Crystals of space group Cm: calculated effective hole mass and mean nearest-neighbour distance

Calculations with PBEsol in Quantum ESPRESSO 7.5 have given us the effective hole mass and mean nearest-neighbour distance of 12 crystals of space group Cm, which are set out in the table below. Calculations of this kind do not show whether all of these crystals can actually be made, and some of them exist only on paper.

```
crystal     hole mass (mₑ)  mean nearest-neighbour distance (Å)
NaLiAlCoO4            4.86                                 1.97
Y2SiGeO7              2.87                                 1.78
Sc2AlB5N8             1.39                                 1.57
GaBiO3                0.83                                 1.96
YSc2Ga3N6             0.72                                 2.08
Y3Ga2InN6             0.58                                 2.20
ZnPbS2                0.43                                 2.41
Sc5InN6               0.43                                 2.13
Al7AsP6               0.33                                 2.37
Al3Ga2P4N             0.31                                 2.19
MgCd3Se2S2            0.27                                 2.53
Ga2AsP                0.17                                 2.38
```

Of all the entries, MgCd3Se2S2 shows the largest mean nearest-neighbour distance, namely 2.53 Å, and Sc2AlB5N8 the smallest, namely 1.57 Å. As the effective hole mass becomes larger, the mean nearest-neighbour distance generally becomes smaller, though a few crystals may depart from this pattern. This tendency does not hold everywhere. ZnPbS2 has a larger effective hole mass than Al3Ga2P4N (0.43 mₑ against 0.31 mₑ), yet its mean nearest-neighbour distance of 2.41 Å is larger than the 2.19 Å of Al3Ga2P4N. With an effective hole mass of 4.86 mₑ against 1.39 mₑ for Sc2AlB5N8, NaLiAlCoO4 too has the larger effective hole mass of its pair, and yet its mean nearest-neighbour distance, at 1.97 Å, is larger than the 1.57 Å found for Sc2AlB5N8.